## Data for bismuth-doped crystals: distance to the site's neighbours and change in volume per atom

Below are 15 bismuth-doped crystals with their distance to the site's neighbours and change in volume per atom. All values are calculated, with GFN1-xTB in tblite.

```
crystal   crystal structure                                                                defect  mean distance to neighbours (Å)  change in volume (%)
Ga3AlAs4               Amm2                                            Bi-doped, cell of 32 atoms                            2.650                  3.68
AlAs            zinc blende                                            Bi-doped, cell of 54 atoms                            2.569                  2.44
Si3Sn                  P3m1                                            Bi-doped, cell of 36 atoms                            2.670                  0.84
Ge3Sn                   R3m                                            Bi-doped, cell of 28 atoms                            2.783                  2.16
SiGe                     Cm   Bi-doped, −1% biaxial strain in the (10-10) plane, cell of 54 atoms                            2.645                  0.77
Si7Sn                  Amm2                                            Bi-doped, cell of 32 atoms                            2.670                  0.55
Si                     R-3m     Bi-doped, +1% biaxial strain in the (111) plane, cell of 32 atoms                            2.667                  1.21
BeTe            zinc blende                                            Bi-doped, cell of 32 atoms                            2.476                  0.59
AlGa2As3               Imm2  Bi-doped, +0.75% biaxial strain in the (001) plane, cell of 30 atoms                            2.640                  2.65
CoSi                  P2_13                                            Bi-doped, cell of 32 atoms                            2.673                  2.10
Cu2HgBr4              I-42m                                            Bi-doped, cell of 35 atoms                            2.885                  2.42
MoSe2              P6_3/mmc    Bi-doped, +3% biaxial strain in the (0001) plane, cell of 24 atoms                            2.653                 -1.38
WMoSe4                P-6m2  Bi-doped, +2.4% biaxial strain in the (0001) plane, cell of 24 atoms                            2.647                 -1.08
Si5Sn                  P3m1                                            Bi-doped, cell of 24 atoms                            2.661                  0.55
TiS2               I4_1/amd                                            Bi-doped, cell of 24 atoms                            2.562                  2.59
```

The change in volume per atom ranges from -1.38 % for Bi-doped MoSe2 to 3.68 % for Bi-doped Ga3AlAs4. There is no clear tendency linking the change in volume per atom with the distance to the site's neighbours among these crystals. The 3 crystals that contain aluminium have a mean change in volume per atom of 2.92 %, the others one of 0.94 %.